# Outward shift of the neighbours, maximum shift of a host atom and defect formation energy of point defects in crystals that contain copper from calculation

We calculated the outward shift of the neighbours, maximum shift of a host atom and defect formation energy of 16 point defects in crystals that contain copper with PET-OMat-S in UPET 0.3.1, and the table collects the results.

| crystal | crystal structure | defect | mean outward shift of neighbours (Å) | max. shift of a host atom (Å) | defect formation energy (eV) |
|---|---|---|---|---|---|
| CuAgO | Cmme | Cu-on-Ag antisite, cell of 24 atoms | -0.3 | 0.28 | -0.300 |
| NbCuPd6 | P4/mmm | Cu-on-Pd antisite (next to 4 Cu and 8 Pd), cell of 32 atoms | 0.0 | 0.03 | 0.091 |
| Cu3Ag3Sn2 | Pm | Ag vacancy (site 2 of 3), cell of 31 atoms | -0.1 | 0.45 | 0.132 |
| AlNiCu | P3m1 | Cu-on-Ni antisite, cell of 27 atoms | 0.0 | 0.03 | 0.253 |
| Al2CuAg2 | Immm | Cu vacancy, cell of 34 atoms | 0.0 | 0.07 | 0.511 |
| Ga3InCu4O8 | P2/m | Cu vacancy (site 1 of 2), cell of 31 atoms | 0.1 | 0.07 | 0.878 |
| ZnCuSe2 | R3m | Se vacancy (next to 3 Cu and 1 Zn), cell of 27 atoms | 0.6 | 0.60 | 1.050 |
| Cu7Ir | P4/mmm | Ir vacancy, cell of 31 atoms | 0.0 | 0.05 | 1.101 |
| GaCu3 | P6_3/mmc | Ga vacancy, cell of 23 atoms | 0.0 | 0.05 | 1.474 |
| TaAlCu2 | P4/mmm | Al vacancy, cell of 31 atoms | -0.1 | 0.08 | 1.742 |
| Cu2AgAsS4 | I-42m | S-on-As antisite, cell of 40 atoms | 0.0 | 0.08 | 1.905 |
| AlInCu2O4 | P-3m1 | Cu-on-In antisite, cell of 32 atoms | -0.1 | 0.07 | 2.003 |
| LuCu5 | I-4m2 | Lu-on-Cu antisite (6-fold site), −2% biaxial strain in the (001) plane, cell of 24 atoms | 0.1 | 0.20 | 2.608 |
| CdCu2SnSe4 | I-42m | Sn vacancy, cell of 31 atoms | -0.2 | 0.27 | 2.790 |
| Cr4AlCuS8 | F-43m | Cu-on-S antisite (next to 1 Al and 3 Cr), cell of 28 atoms | 0.1 | 0.12 | 3.803 |
| NbCu3Se2S2 | Cmm2 | Nb vacancy, cell of 31 atoms | -0.1 | 0.26 | 5.361 |

The defect formation energy does not follow the maximum shift of a host atom in any clear way here. Defect energies are given for neutral defects, with atoms exchanged with the pure elements.